### Crystals that contain barium compared by net spin moment per atom, elastic constant C33 and elastic constant C12

The table lists the net spin moment per atom, elastic constant C33 and elastic constant C12 of 10 crystals that contain barium, calculated with PBEsol in the unnamed code.

| crystal | net moment per atom (μB) | C33 (GPa) | C12 (GPa) |
|---|---|---|---|
| Ba2TaRuO6 (P4/mmm) | 0.095 | 364.9 | 130.53 |
| Ba2VMnO6 (P4/mmm) | 0.303 | 279.0 | 107.47 |
| Ba2MnCrO6 (P4/mmm) | 0.498 | 271.9 | 124.22 |
| Ba2RuPbO6 (P4/mmm) | 0.273 | 215.2 | 57.22 |
| Ba2LaRuO6 (R-3) | 0.300 | 172.8 | 136.07 |
| BaSrMn2F12 (R-3m) | 0.375 | 132.0 | 44.32 |
| BaReF6 (R-3m) | 0.375 | 112.4 | 41.32 |
| Ba2TiMnSe6 (P-3m1) | 0.279 | 88.4 | 35.43 |
| Ba2FeHgS4 (P4/mmm) | 0.401 | 52.2 | 28.57 |
| Ba2CrHgS4 (P4/mmm) | 0.000 | 51.9 | 29.86 |

Sorting by elastic constant C12 gives no clear order in net spin moment per atom. The net spin moment per atom ranges from 0.000 μB for Ba2CrHgS4 to 0.498 μB for Ba2MnCrO6.